Values of Poisson's ratio, shear modulus and elastic constant C12 in a set of crystals that contain cadmium

We calculated the Poisson's ratio, shear modulus and elastic constant C12 of 12 crystals that contain cadmium with MACE-MPA-0, using MACE 0.3.16, and list them in the following table.

<table>
<tr><th>crystal</th><th>Poisson's ratio</th><th>shear modulus (GPa)</th><th>C12 (GPa)</th></tr>
<tr><td>Mg6CdO7 (R-3m)</td><td>0.2360</td><td>93.82</td><td>81</td></tr>
<tr><td>Mg4CdO5 (R-3m)</td><td>0.2486</td><td>87.78</td><td>83</td></tr>
<tr><td>Li6CdO4 (P4_2/nmc)</td><td>0.2787</td><td>42.02</td><td>73</td></tr>
<tr><td>CdNiO2 (R-3m)</td><td>0.3001</td><td>80.94</td><td>114</td></tr>
<tr><td>MgAlGa3CdO8 (R3m)</td><td>0.3187</td><td>65.67</td><td>119</td></tr>
<tr><td>In2CdO4 (spinel)</td><td>0.3441</td><td>43.63</td><td>107</td></tr>
<tr><td>Cd3Se2S (I-4m2)</td><td>0.3595</td><td>13.10</td><td>24</td></tr>
<tr><td>MgZnCd2O4 (P-4m2)</td><td>0.3735</td><td>28.28</td><td>56</td></tr>
<tr><td>CdF2 (fluorite)</td><td>0.3779</td><td>23.21</td><td>56</td></tr>
<tr><td>Cd2SeO (P-4m2)</td><td>0.4010</td><td>12.08</td><td>51</td></tr>
<tr><td>Cd2GeO4 (I-42d)</td><td>0.4192</td><td>13.01</td><td>71</td></tr>
<tr><td>Zn3CdSiSnO8 (R3m)</td><td>0.4221</td><td>24.81</td><td>138</td></tr>
</table>

Of all entries, Zn3CdSiSnO8 has the highest Poisson's ratio, at 0.4221, and Mg6CdO7 the lowest Poisson's ratio, at 0.2360. The Poisson's ratio is usually lower where the shear modulus is higher.

MgAlGa3CdO8 runs against this trend: its shear modulus is higher than that of Li6CdO4 (65.67 GPa against 42.02 GPa), yet its Poisson's ratio is higher (0.3187 against 0.2787). The 4 crystals that contain magnesium have a mean Poisson's ratio of 0.2942, the others one of 0.3628.